This table summarises the transverse speed of sound, maximum zone-centre phonon frequency without LO shift and electronic permittivity of 8 crystals of four elements. Each value comes from a PBEsol calculation run in Quantum ESPRESSO.

| crystal | structure | transverse speed of sound (km/s) | max. phonon at Γ, no LO shift (cm⁻¹) | electronic relative permittivity |
|---|---|---|---|---|
| LiMgAlF6 | P312 | 4.11 | 573 | 2.1 |
| Cs2NaYF6 | Fm-3m | 2.08 | 469 | 2.3 |
| Sr2TaGaO6 | Fm-3m | 3.73 | 861 | 4.5 |
| Ba2ZrTiO6 | P4mm | 3.91 | 751 | 5.4 |
| BaYSe2F | P4/mmm | 2.55 | 431 | 5.9 |
| MgCu2SiS4 | I-42m | 2.92 | 501 | 7.0 |
| HfSiGe4N8 | R3m | 4.14 | 949 | 7.3 |
| MgZrAlIr | F-43m | 2.75 | 337 | 19.4 |

The maximum zone-centre phonon frequency without LO shift and the transverse speed of sound broadly move together: crystals with a higher maximum zone-centre phonon frequency without LO shift mostly show a higher transverse speed of sound. Compare Cs2NaYF6 with MgZrAlIr: the former has the higher maximum zone-centre phonon frequency without LO shift, at 469 cm⁻¹ against 337 cm⁻¹, but its transverse speed of sound of 2.08 km/s is lower than the 2.75 km/s of MgZrAlIr. For the 3 entries that contain magnesium, the mean maximum zone-centre phonon frequency without LO shift comes to 470 cm⁻¹. For all other entries it is 692 cm⁻¹. At 949 cm⁻¹, the maximum zone-centre phonon frequency without LO shift of HfSiGe4N8 is the highest in the set. At the other end, MgZrAlIr has a maximum zone-centre phonon frequency without LO shift of 337 cm⁻¹.